**The surface energy, work function and density of states near the Fermi level of films that contain silver**

Using SIESTA at the PBEsol level, we calculated the surface energy, work function and density of states near the Fermi level of 6 films that contain silver. The table summarizes the results.

| crystal | crystal structure | film | surface energy (J/m²) | work function (eV) | DOS within 0.2 eV of the Fermi level (states/eV per atom) |
|---|---|---|---|---|---|
| NiCu3Ag2(100) | C2/m | 8.0 Å | 1.7 | 4.3 | 0.52 |
| CaCoAgAs2(100) | I-4m2 | 4.1 Å | 0.8 | 4.5 | 0.62 |
| Ag2Au(10-11) | CdI2 type | 7.2 Å | 1.2 | 4.8 | 0.34 |
| ScAlCdAg(110) | F-43m | 7.0 Å | 1.3 | 3.9 | 0.59 |
| AgMo(010) | P2_1/m | 6.1 Å | 2.3 | 4.3 | 0.87 |
| AgSe(110) | zinc blende | 10.3 Å | 0.3 | 6.0 | 1.02 |

With 2.3 J/m², AgMo(010) shows the highest surface energy. AgSe(110) shows the lowest, with 0.3 J/m². In most cases, the surface energy is lower where the work function is larger. The trend does not hold for AgMo(010) and ScAlCdAg(110). Although the work function of AgMo(010) is larger (4.3 eV versus 3.9 eV), its surface energy, 2.3 J/m², is higher than that of ScAlCdAg(110), 1.3 J/m².